Below are calculated values for 10 crystals of two elements. The table gives the Fermi velocity and degree of spin polarisation near the Fermi level, computed with WC in SIESTA. Relaxation of the structures was done earlier, with PBEsol. The calculations do not give the mean atomic mass. It is derived from the formula of each crystal.

| crystal | mean Fermi velocity (×10⁵ m/s) | degree of spin polarisation (%) | mean atomic mass (u) |
|---|---|---|---|
| FePt (R-3m) | 4.41 | 53.5 | 125.5 |
| FePt (P4/mmm) | 5.32 | 39.8 | 125.5 |
| CrSb (NiAs type) | 4.96 | 26.4 | 86.9 |
| CoAg (WC type) | 3.04 | 73.5 | 83.4 |
| CoRh (NiAs type) | 3.00 | 13.0 | 80.9 |
| Co3Pd (R-3m) | 2.95 | 71.4 | 70.8 |
| CoNi (CsCl type) | 2.20 | 79.7 | 58.8 |
| AlFe3 (Fm-3m) | 2.61 | 48.0 | 48.6 |
| MnS (wurtzite) | 1.44 | 60.4 | 43.5 |
| MnN (wurtzite) | 2.81 | 39.5 | 34.5 |

- In general, a higher Fermi velocity goes with a higher mean atomic mass.
- An exception to the trend: MnN has a higher Fermi velocity than CoNi (2.81 ×10⁵ m/s against 2.20 ×10⁵ m/s), but a lower mean atomic mass (34.5 u against 58.8 u).
- The 3 crystals that contain iron have a mean Fermi velocity of 4.11 ×10⁵ m/s. The others have a mean of 2.91 ×10⁵ m/s.
- The highest Fermi velocity belongs to FePt (P4/mmm), at 5.32 ×10⁵ m/s. The lowest belongs to MnS, at 1.44 ×10⁵ m/s.